## Density and density of states near the Fermi level of crystals of four elements

We run rev-vdW-DF2 calculations in VASP on 10 crystals of four elements and collect their density and density of states near the Fermi level in the table below.

| crystal | density (g/cm³) | DOS within 0.2 eV of the Fermi level (states/eV per atom) |
|---|---|---|
| PdReTe2Se2 (Pm) | 8.6 | 0.5 |
| NbCr2MoN2 (P4mm) | 8.2 | 0.4 |
| TaInPI (P3m1) | 7.2 | 0.6 |
| HgGe2SnTe5 (P3m1) | 7.1 | 0.6 |
| NbWSe2S2 (P3m1) | 6.9 | 0.5 |
| CoRuSb2O6 (P4mm) | 6.5 | 0.6 |
| Ge2Pb2Se3S3 (C2/m) | 6.1 | 0.4 |
| Ni2SeSO (P-6m2) | 6.0 | 0.7 |
| In2GeTe2S2 (R3m) | 5.7 | 0.5 |
| GaIn2SeS3 (P3m1) | 4.5 | 0.4 |

If we scan the density column, PdReTe2Se2 comes out on top and GaIn2SeS3 ends up at the bottom. Density of states near the Fermi level goes up and down with no clear relation to density in these crystals. Ge2Pb2Se3S3 and Ni2SeSO have almost the same density, 6.1 g/cm³ and 6.0 g/cm³, but their density of states near the Fermi level differs clearly: 0.4 states/eV per atom against 0.7 states/eV per atom. We get a mean density of 5.8 g/cm³ for the 5 crystals that contain sulfur and 7.5 g/cm³ for all the others.

These results leave open whether every crystal in the list can be made, and some of them exist only on paper.